**On the volume per atom, formation energy, minimum optical phonon frequency and shear modulus of crystals that contain lithium**

Collected below are the volume per atom, formation energy, minimum optical phonon frequency and shear modulus of 13 crystals that contain lithium, obtained from PET-OMAD-S calculations carried out with UPET.

```
crystal,volume per atom (Å³),formation energy (eV/atom),min. optical phonon at Γ (cm⁻¹),shear modulus (GPa)
LiTa2Mo (Heusler),15.7,0.184,116,55.67
LiAlSi (half-Heusler),17.1,-0.206,344,50.93
Li2CdAg (F-43m),16.9,-0.235,123,11.96
Ba2Li2Cd3Sn3 (Cm),26.5,-0.400,47,17.73
LiW6Se8 (R-3),19.9,-0.451,-92,25.48
Li2InPd (F-43m),15.7,-0.492,143,18.63
Li2GaPt (F-43m),13.4,-0.639,154,32.79
LiSbS2 (R-3m),19.8,-0.697,55,22.64
LiCuI2 (Pmn2_1),28.8,-0.778,30,8.84
LiCuBr2 (Pmn2_1),23.0,-0.972,32,7.50
LiCuCl2 (Pmn2_1),19.2,-1.131,36,7.69
CsLiS (P4/nmm),25.0,-1.244,63,15.82
LiScTeS (Pmm2),21.7,-1.353,80,32.96
```

A higher minimum optical phonon frequency generally goes along with a smaller volume per atom in this table. Counter to this trend, the minimum optical phonon frequency of Ba2Li2Cd3Sn3 (47 cm⁻¹) is higher than that of LiW6Se8 (−92 cm⁻¹), and yet the volume per atom of Ba2Li2Cd3Sn3 (26.5 Å³) is larger than that of LiW6Se8 (19.9 Å³). A further exception is provided by CsLiS and LiCuCl2. Although CsLiS has the higher minimum optical phonon frequency (63 cm⁻¹ against 36 cm⁻¹), its volume per atom is larger than that of LiCuCl2 (25.0 Å³ against 19.2 Å³).

In the table of phonon frequencies, a negative entry denotes an imaginary frequency. Such a mode indicates that the structure is not stable in the form considered here.